# Crystals of space group I4/mmm: volume per atom and bulk modulus

The volume per atom and bulk modulus of 6 crystals of space group I4/mmm in this table come from r2SCAN calculations in GPAW 26.7.0.

| crystal | volume per atom (Å³) | bulk modulus (GPa) |
|---|---|---|
| Al2Cu | 14.267 | 111 |
| NbP2 | 14.390 | 169 |
| Al | 15.971 | 92 |
| Si | 21.346 | 88 |
| BaLi2Se2 | 23.351 | 40 |
| In | 26.165 | 44 |

Where the bulk modulus is higher, the volume per atom is usually smaller. An exception: NbP2 has a higher bulk modulus than Al2Cu (169 GPa against 111 GPa), while its volume per atom is larger (14.390 Å³ against 14.267 Å³). Volume per atom ranges from 14.267 Å³ for Al2Cu to 26.165 Å³ for In.